## Films with (001) faces: mean nearest-neighbour distance, density of states near the Fermi level and surface energy

The numbers in this table are calculated, not measured: mean nearest-neighbour distance, density of states near the Fermi level and surface energy for 6 films with (001) faces, from RPBE runs in SIESTA 5.4.2.

| crystal | crystal structure | film | mean nearest-neighbour distance (Å) | DOS within 0.2 eV of the Fermi level (states/eV per atom) | surface energy (J/m²) |
|---|---|---|---|---|---|
| VO2(001) | P4_2/mnm | 7.1 Å | 1.84 | 0.440 | 1.1 |
| Ti7C2N5(001) | C2/m | 13.2 Å | 2.06 | 0.355 | 2.0 |
| NiSi(001) | Pmmn | 14.0 Å | 2.38 | 0.429 | 1.8 |
| TiNiSi2(001) | Pmmn | 14.5 Å | 2.40 | 0.619 | 1.1 |
| ZrN(001) | rock salt | 6.9 Å | 2.25 | 0.314 | 1.3 |
| Ti2N(001) | rutile | 6.1 Å | 2.00 | 0.983 | 2.6 |

Surface energy and mean nearest-neighbour distance look unrelated in this set, at least as far as we can tell from the table. On average, the surface energy is 2.0 J/m² for the 3 crystals that contain nitrogen and 1.3 J/m² for the others.